**Calculated mean nearest-neighbour distance, formation energy and density of crystals of space group P3m1**

The following table gives calculated values of mean nearest-neighbour distance, formation energy and density for 11 crystals of space group P3m1. The calculations were carried out in UPET 0.3.1 at the PET-OMAD-S+D3(BJ) level. The mean atomic mass listed for each crystal follows from its formula alone and does not come from the calculations.

| crystal | mean nearest-neighbour distance (Å) | mean atomic mass (u) | formation energy (eV/atom) | density (g/cm³) |
|---|---|---|---|---|
| AlIn2N3 | 2.007 | 49.77 | −0.4617 | 6.11 |
| Hg3Te2Se | 2.715 | 155.99 | −0.0590 | 8.23 |
| Cd3Te2S | 2.635 | 104.08 | −0.3621 | 5.80 |
| Zn3Te2Se | 2.514 | 88.39 | −0.3844 | 5.83 |
| Mg3Te2S | 2.581 | 60.03 | −0.9545 | 3.52 |
| MoSeS | 2.431 | 68.99 | −0.8913 | 6.57 |
| W2Mo2TeS7 | 2.413 | 75.97 | −0.9271 | 7.35 |
| Sc2AlInN4 | 2.009 | 35.97 | −1.2573 | 4.52 |
| GaInAsP | 2.432 | 72.61 | −0.1953 | 5.16 |
| MgZn5Te3Se3 | 2.488 | 80.91 | −0.4842 | 5.38 |
| Cd3Te2Se | 2.701 | 111.90 | −0.3262 | 5.99 |

The mean nearest-neighbour distance spans a range from 2.007 Å for AlIn2N3 up to 2.715 Å for Hg3Te2Se. A general tendency emerges from the data, in that a larger mean nearest-neighbour distance is usually found in crystals with a higher mean atomic mass. One pair that departs from this trend is W2Mo2TeS7 and Mg3Te2S. Although the mean atomic mass of W2Mo2TeS7 is higher (75.97 u compared with 60.03 u), its mean nearest-neighbour distance of 2.413 Å is smaller than the 2.581 Å found for Mg3Te2S. The mean nearest-neighbour distance increases steadily along Zn3Te2Se 2.514 Å, Cd3Te2Se 2.701 Å, Hg3Te2Se 2.715 Å, a series in which one element descends through its group while the rest of the formula is kept.